Computed density, band gap and mean nearest-neighbour distance for crystals that contain cadmium

Below are 13 crystals that contain cadmium. Their density, band gap and mean nearest-neighbour distance were calculated with r2SCAN. The program was VASP. Unlike the other values, the mean atomic mass is fixed by the formula.

```
crystal      structure  mean atomic mass (u)  density (g/cm³)  band gap (eV)  mean nearest-neighbour distance (Å)
Mg4CdSe3S2       I-4m2                  51.1              3.4          2.649                               2.5148
Rb5Cd2As3       I4/mmm                  87.7              4.4          0.000                               3.2778
ZnCd3SeS3          R3m                  72.2              4.9          1.535                               2.4416
Cd5Te3Se2        I-4m2                 110.3              5.6          0.952                               2.7428
Cd5Te4Se           I-4                 115.1              5.6          1.093                               2.7541
Cd3Te2Se          C222                 111.9              6.3          0.392                               2.7866
Cd3Ge3B2C2       P-6m2                  60.1              6.4          0.000                               2.2036
CdHgSeS         P222_1                 106.0              6.4          0.330                               2.5884
Mg3CdCu8         P-4m2                  57.8              6.8          0.000                               2.5938
Cd2SnPb2Se5        R3m                 115.3              7.3          0.438                               2.9553
CdPbO3            R-3c                  73.5              8.4          0.000                               2.0969
CdO          CsCl type                  64.2              8.7          0.000                               2.5112
Cd7Pt3           Im-3m                 137.2             10.7          0.000                               2.7769
```

The mean nearest-neighbour distance ranges from 2.0969 Å for CdPbO3 to 3.2778 Å for Rb5Cd2As3. The mean nearest-neighbour distance and the mean atomic mass tend to rise together. There may be exceptions. The tendency does not hold for Mg4CdSe3S2 and CdPbO3. The mean nearest-neighbour distance of Mg4CdSe3S2 is 2.5148 Å, that of CdPbO3 is 2.0969 Å. The mean atomic mass of Mg4CdSe3S2 is 51.1 u, that of CdPbO3 is 73.5 u, so it is lower for Mg4CdSe3S2. Rb5Cd2As3 and Cd5Te4Se also depart from the tendency: Rb5Cd2As3 has the larger mean nearest-neighbour distance (3.2778 Å against 2.7541 Å), yet its mean atomic mass is lower (87.7 u against 115.1 u).